VASP was used to calculate the work function and density of states near the Fermi level of 14 films with (101) faces with PBEsol, and the results were entered in the table. Structural relaxation had been carried out earlier with a different method, PBE.

| crystal | crystal structure | film | work function (eV) | DOS within 0.2 eV of the Fermi level (states/eV per atom) |
|---|---|---|---|---|
| CuO(101) | P4_2/mmc | 7.7 Å | 5.530 | 0.717 |
| PtW(101) | P4/mmm | 11.4 Å | 5.324 | 0.970 |
| NiRu(101) | P4/mmm | 10.6 Å | 5.216 | 1.540 |
| WSi2(101) | I4/mmm | 12.0 Å | 5.089 | 0.438 |
| CoNiSi4(101) | P4/mmm | 9.3 Å | 5.067 | 0.230 |
| CoIrSi4(101) | P4/mmm | 12.8 Å | 5.058 | 0.346 |
| AlPt(101) | P4/mmm | 12.8 Å | 4.951 | 0.279 |
| YCo2B2(101) | I4/mmm | 13.3 Å | 4.878 | 0.469 |
| MoGe2(101) | I4/mmm | 15.5 Å | 4.857 | 0.481 |
| Al2Cu(101) | I4/mcm | 9.5 Å | 4.581 | 0.403 |
| TiCu(101) | P4/nmm | 16.6 Å | 4.368 | 0.817 |
| RhPb2(101) | I4/mcm | 4.5 Å | 4.135 | 0.843 |
| Zr2Ni(101) | I4/mcm | 10.2 Å | 3.610 | 1.207 |
| Ti2Ag(101) | I4/mmm | 11.4 Å | 3.504 | 1.116 |

The work function ranged from 3.504 eV for Ti2Ag(101) to 5.530 eV for CuO(101). No clear relation between the work function and the density of states near the Fermi level appeared in this table.